**The lattice parameter a, density and band gap of crystals of space group I-42m that contain sulfur**

For this part of the work we calculated the lattice parameter a, density and band gap of 9 crystals of space group I-42m that contain sulfur, using PBEsol as implemented in VASP, and the results are collected in the table below. Unlike the other columns, the mean atomic mass was not calculated but taken from the formula of each crystal.

| crystal | a (Å) | density (g/cm³) | mean atomic mass (u) | band gap (eV) |
|---|---|---|---|---|
| NiCu2SnS4 | 7.48 | 4.89 | 54 | 0.0 |
| HfSn3S8 | 6.07 | 5.18 | 66 | 0.0 |
| TiAu4S4 | 5.80 | 8.56 | 107 | 0.0 |
| Cu2HgSbS4 | 5.56 | 5.58 | 72 | 0.0 |
| ScGaCu2S4 | 5.46 | 3.99 | 46 | 1.1 |
| Li2CdSiS4 | 5.43 | 2.91 | 35 | 2.6 |
| HfBeAg2S4 | 5.38 | 5.40 | 66 | 1.8 |
| TiZnCu2S4 | 5.32 | 4.16 | 46 | 0.6 |
| Pt4TeS3 | 5.06 | 10.34 | 126 | 0.2 |

Looking across the table, the band gap and the lattice parameter a mostly move in opposite directions, so that a larger band gap usually comes with a smaller lattice parameter a. The comparison between Li2CdSiS4 and Pt4TeS3 runs the other way. Although the band gap of Li2CdSiS4 is larger, at 2.6 eV against 0.2 eV, its lattice parameter a is larger, at 5.43 Å against 5.06 Å. Among these crystals, NiCu2SnS4 has the largest lattice parameter a, at 7.48 Å, while Pt4TeS3 has the smallest, at 5.06 Å.